### Band gap and density of crystals of space group P31m

Listed here are 11 crystals of space group P31m together with their band gap and density, each value having been calculated at the PBE level in VASP.

```
crystal     band gap (eV)  density (g/cm³)
Al5InSb6              0.8            4.354
Li4CS6O               0.0            2.175
Al5InAs6              1.3            3.963
Lu2YBi3O9             2.1            9.258
TaVN2                 0.0           10.257
Al5GaSb6              0.7            4.285
TiSi5C6               1.7            3.297
Al5GaAs3P3            1.3            3.259
HfAlN                 0.0            9.046
Cu6BrCl5              0.6            4.304
AlIn5N6               0.2            6.314
```

The density and the band gap show no evident connection across these crystals. Those 3 crystals in the table that contain nitrogen average 8.539 g/cm³ in density, while the others average 4.362 g/cm³. Such calculations leave open whether every crystal listed can be made. Some exist only on paper.